Reading a table of crystals with the rock-salt structure: formation energy, density and mean nearest-neighbour distance

The formation energy, density and mean nearest-neighbour distance of 9 crystals with the rock-salt structure appear in the table that follows. They come from calculations with rSCAN, carried out in GPAW. The mean atomic mass listed here is fixed by the formula and is not part of the computed data.

```json
[
  {"crystal": "LiH", "mean atomic mass (u)": 4, "formation energy (eV/atom)": -0.469, "density (g/cm³)": 0.823, "mean nearest-neighbour distance (Å)": 2.00},
  {"crystal": "SiC", "mean atomic mass (u)": 20, "formation energy (eV/atom)": 0.497, "density (g/cm³)": 4.076, "mean nearest-neighbour distance (Å)": 2.01},
  {"crystal": "AlSe", "mean atomic mass (u)": 53, "formation energy (eV/atom)": -0.461, "density (g/cm³)": 4.392, "mean nearest-neighbour distance (Å)": 2.72},
  {"crystal": "GeS", "mean atomic mass (u)": 52, "formation energy (eV/atom)": -0.171, "density (g/cm³)": 4.464, "mean nearest-neighbour distance (Å)": 2.69},
  {"crystal": "TiC", "mean atomic mass (u)": 30, "formation energy (eV/atom)": -1.029, "density (g/cm³)": 4.922, "mean nearest-neighbour distance (Å)": 2.16},
  {"crystal": "ZnO", "mean atomic mass (u)": 41, "formation energy (eV/atom)": -1.523, "density (g/cm³)": 6.973, "mean nearest-neighbour distance (Å)": 2.13},
  {"crystal": "CdO", "mean atomic mass (u)": 64, "formation energy (eV/atom)": -1.240, "density (g/cm³)": 8.208, "mean nearest-neighbour distance (Å)": 2.35},
  {"crystal": "BiSb", "mean atomic mass (u)": 165, "formation energy (eV/atom)": 0.061, "density (g/cm³)": 8.514, "mean nearest-neighbour distance (Å)": 3.18},
  {"crystal": "HfC", "mean atomic mass (u)": 95, "formation energy (eV/atom)": -1.148, "density (g/cm³)": 12.664, "mean nearest-neighbour distance (Å)": 2.32}
]
```

- The largest mean nearest-neighbour distance in the table belongs to BiSb, at 3.18 Å, and the smallest to LiH, at 2.00 Å.
- As a general tendency, where the mean nearest-neighbour distance is larger, the mean atomic mass is higher too.
- This does not hold for every pair. Although the mean nearest-neighbour distance of AlSe (2.72 Å) is larger than that of HfC (2.32 Å), the mean atomic mass of AlSe is lower: 53 u against 95 u.